### Calculated ionisation energy and band gap for films with (11-20) faces that contain sulfur

Each row below is one of 13 films with (11-20) faces that contain sulfur, with its ionisation energy and band gap as calculated by CP2K 2026.2 using LDA. We started from structures that had been relaxed with PBEsol.

```
crystal             crystal structure                    film  ionisation energy (eV)  band gap (eV)
Zn3Cd2SeS4(11-20)                 R3m                   7.9 Å                    6.02           1.81
InTlS2(11-20)                    R-3m                   7.7 Å                    5.66           0.83
GaInS3(11-20)                     R3c                  12.7 Å                    6.61           1.29
Hg5Ge3Sn2S5(11-20)                  –  9 Å, Sn at the surface                    4.79           0.49
PbS(11-20)                  NiAs type                  12.2 Å                    4.53           0.46
ZnS(11-20)                        R3m                   5.7 Å                    6.19           2.60
In2CS(11-20)                      R3m                   7.6 Å                    5.15           0.53
Pb5TeSeS3(11-20)                  R3m                   4.3 Å                    5.05           1.45
Zn2TeS(11-20)                    P3m1                   6.1 Å                    5.72           2.08
CdHg2S3(11-20)                   P3m1                   6.2 Å                    5.74           1.08
Hg5Ge3Pb2S5(11-20)                  –  9 Å, Pb at the surface                    4.42           0.51
InAgS2(11-20)                    P3m1                   8.2 Å                    5.79           0.79
Zn3Hg2S5(11-20)                     –   8 Å, S at the surface                    5.95           1.48
```

On the whole, band gap and ionisation energy rise together here: a larger band gap usually comes with a higher ionisation energy. An example that goes the other way: the band gap of Pb5TeSeS3(11-20) (1.45 eV) is larger than that of InAgS2(11-20) (0.79 eV), and still Pb5TeSeS3(11-20) has a lower ionisation energy, 5.05 eV compared with 5.79 eV. A further case is Zn2TeS(11-20) compared with GaInS3(11-20). Here Zn2TeS(11-20) has the larger band gap, 2.08 eV against 1.29 eV, and still its ionisation energy (5.72 eV) is lower than that of GaInS3(11-20) (6.61 eV). Of all entries, PbS(11-20) has the smallest band gap and ZnS(11-20) the largest, at 0.46 eV and 2.60 eV respectively. The 4 crystals that contain zinc have a mean band gap of 1.99 eV. The others average 0.83 eV.